For 13 sulfur-doped crystals that contain nitrogen, the density of states near the Fermi level and substitution energy given here were computed with PBEsol, using Quantum ESPRESSO.

```
crystal	crystal structure	defect	DOS within 0.4 eV of the Fermi level (states/eV per atom)	substitution energy (eV)
HfN	rock salt	S-doped, cell of 32 atoms	0.30	2.994
TaNbN	P31m	S-doped, cell of 27 atoms	0.46	2.938
Nb2N	P-31m	S-doped, cell of 27 atoms	0.49	2.695
Ta4N5	I4/m	S-doped, cell of 36 atoms	0.21	2.540
TaNb4N5	P-6m2	S-doped, cell of 40 atoms	0.11	2.268
TaNb3N4	P-6m2	S-doped, cell of 32 atoms	0.11	2.238
HfTiN2	Pmmm	S-doped, +0.5% biaxial strain in the (100) plane, cell of 32 atoms	0.37	2.154
Ti2InN	P6_3/mmc	S-doped, cell of 32 atoms	0.54	2.003
Nb2MoN3	P-6m2	S-doped, cell of 24 atoms	0.34	1.985
WN	WC type	S-doped, cell of 36 atoms	0.51	1.985
ZrN	NiAs type	S-doped, cell of 36 atoms	0.40	1.493
B2PN	P3m1	S-doped, cell of 48 atoms	0.06	1.243
MnN	zinc blende	S-doped, cell of 32 atoms	0.96	0.730
```

No consistent pattern links the density of states near the Fermi level to the substitution energy among these crystals. Of the crystals in the table, S-doped HfN has the highest substitution energy, at 2.994 eV, and S-doped MnN has the lowest, at 0.730 eV. The 4 crystals that contain tantalum have a mean substitution energy of 2.496 eV, while the remaining ones average 1.920 eV.